Calculated change in volume per atom, maximum gap near the Fermi level and distance to the site's neighbours for point defects in crystals that contain germanium

The table below lists the change in volume per atom, maximum gap near the Fermi level and distance to the site's neighbours of 16 point defects in crystals that contain germanium, as calculated with r2SCAN in VASP 6.6.1.

| crystal | crystal structure | defect | change in volume (%) | max. gap near the Fermi level (eV) | mean distance to neighbours (Å) |
|---|---|---|---|---|---|
| Si6GeC5 | P31m | 16.7% Bi | 11.76 | 0.593 | 2.42 |
| SiGe5N8 | I-4 | 12.5% S | 11.16 | 0.941 | 2.22 |
| Si3Ge3N8 | P-6 | 12.5% O | 3.63 | 2.737 | 1.93 |
| Mg2Ge | antifluorite | Ca-doped, cell of 24 atoms | 2.77 | 0.561 | 2.84 |
| Si5Ge7 | P3m1 | In-doped, cell of 36 atoms | 1.67 | 0.554 | 2.55 |
| SiGe | R-3m | Sn-doped, cell of 32 atoms | 1.49 | 0.433 | 2.55 |
| Mg2SiGeN4 | Pc | C-doped, cell of 32 atoms | 1.20 | 2.232 | 2.00 |
| HfGeO4 | I4_1/a | N-doped, cell of 24 atoms | 0.90 | 2.567 | 1.82 |
| In2SiGeO7 | Cm | N-doped, cell of 33 atoms | 0.84 | 1.871 | 1.82 |
| SiGe3O8 | Pmmm | Ga-doped, cell of 48 atoms | 0.62 | 3.210 | 1.92 |
| Si4Ge | Cm | 25% Ga | 0.23 | 0.422 | 2.41 |
| Zn4Si3GeN8 | P-4 | Al-doped, cell of 32 atoms | 0.19 | 3.295 | 1.92 |
| Be2SiGeAs4 | I-4 | S-doped, cell of 32 atoms | −0.44 | 0.612 | 2.31 |
| Si7Ge6C | R3 | B-doped, cell of 28 atoms | −2.71 | 0.742 | 2.10 |
| Si2GeSn | R3m | B-doped, cell of 28 atoms | −3.02 | 0.337 | 2.23 |
| Si2GeSnO8 | P1 | B-doped, cell of 24 atoms | −7.40 | 2.867 | 1.46 |

- As the maximum gap near the Fermi level increases, the distance to the site's neighbours mostly decreases.
- Ca-doped Mg2Ge and B-doped Si2GeSn form an exception: with maximum gap near the Fermi level values of 0.561 eV and 0.337 eV, the distance to the site's neighbours of Ca-doped Mg2Ge (2.84 Å) is larger than that of B-doped Si2GeSn (2.23 Å).
- The tendency is also not followed by Si3Ge3N8 with 12.5% O and N-doped In2SiGeO7. In this pair it is Si3Ge3N8 with 12.5% O that has the larger maximum gap near the Fermi level, at 2.737 eV compared with 1.871 eV for N-doped In2SiGeO7. Its distance to the site's neighbours, however, is larger, amounting to 1.93 Å as against 1.82 Å.
- The maximum gap near the Fermi level ranges from 0.337 eV for B-doped Si2GeSn to 3.295 eV for Al-doped Zn4Si3GeN8.